The table below lists the shear modulus, formation energy, density of states near the Fermi level and density of 6 crystals of space group C2/m that contain tin, as calculated with PBEsol in the unnamed plane-wave code.

\begin{tabular}{lrrrr}
\hline
crystal & shear modulus (GPa) & formation energy (eV/atom) & DOS within 0.2 eV of the Fermi level (states/eV per atom) & density (g/cm³) \\
\hline
GeSn & 26.4 & 0.083 & 0.4 & 7.0 \\
NiCuAg2Sn4 & 35.3 & -0.101 & 0.4 & 8.5 \\
Ni3Sn2Bi2 & 39.6 & -0.117 & 0.5 & 10.4 \\
Co2NiCuSn4 & 51.8 & -0.133 & 0.6 & 8.8 \\
CaCu2Sn2 & 31.2 & -0.356 & 0.4 & 6.5 \\
NiCuPd2Sn4 & 37.0 & -0.366 & 0.5 & 9.0 \\
\hline
\end{tabular}

A tendency can be seen in the table: where the shear modulus is higher, the density of states near the Fermi level is usually higher too. Of the crystals listed, Co2NiCuSn4 has the highest shear modulus (51.8 GPa), while GeSn has the lowest shear modulus (26.4 GPa).